Here are volume per atom, density and minimum optical phonon frequency for 11 crystals that contain gold. The calculations used PBEsol and were carried out in VASP.

```
crystal,structure,volume per atom (Å³),density (g/cm³),min. optical phonon at Γ (cm⁻¹)
Li2GaAu,F-43m,14.45,8.06,133.8
VAu2,Immm,15.89,15.50,117.2
CoAuSn2,P-3m1,18.92,10.82,100.3
HfAu,P4/nmm,18.74,16.63,97.7
In4NiAu,P4/mmm,21.11,9.37,74.9
AgAu3O2,R-3m,17.21,11.75,60.5
InAu3,Cu3Au type,17.92,16.35,54.7
InAuGe,half-Heusler,21.79,9.77,48.3
InAuBi,P4/nmm,25.82,11.16,47.0
TlAuP2,R3m,23.60,8.15,29.5
CdAuSn,P6_3/mmc,21.40,11.07,26.5
```

The density ranges from 8.06 g/cm³ for Li2GaAu to 16.63 g/cm³ for HfAu. The volumes per atom and the densities in this table are not clearly related. The relation used here is simple. Density equals mean atomic mass over volume per atom. For u and Å³, the conversion factor to g/cm³ is 1.6605.